Listed here are 7 crystals that contain oxygen with their static permittivity and Poisson's ratio, as calculated with LDA in the unnamed code.

| crystal | static relative permittivity | Poisson's ratio |
|---|---|---|
| ThHfSi2O8 (I-4m2) | 12.69 | 0.331 |
| ScAlO3 (P6_3/mmc) | 16.91 | 0.286 |
| CaBiAsO6 (P312) | 11.74 | 0.293 |
| CaZnO2 (P3m1) | 9.55 | 0.402 |
| BaBiAsO6 (P312) | 11.98 | 0.321 |
| YScV2O8 (I-4) | 20.08 | 0.352 |
| MgZnIn4O8 (F-43m) | 10.06 | 0.324 |

The highest Poisson's ratio in the table belongs to CaZnO2 (0.402), the lowest to ScAlO3 (0.286). Sorting the crystals by Poisson's ratio brings no clear order into their static permittivity.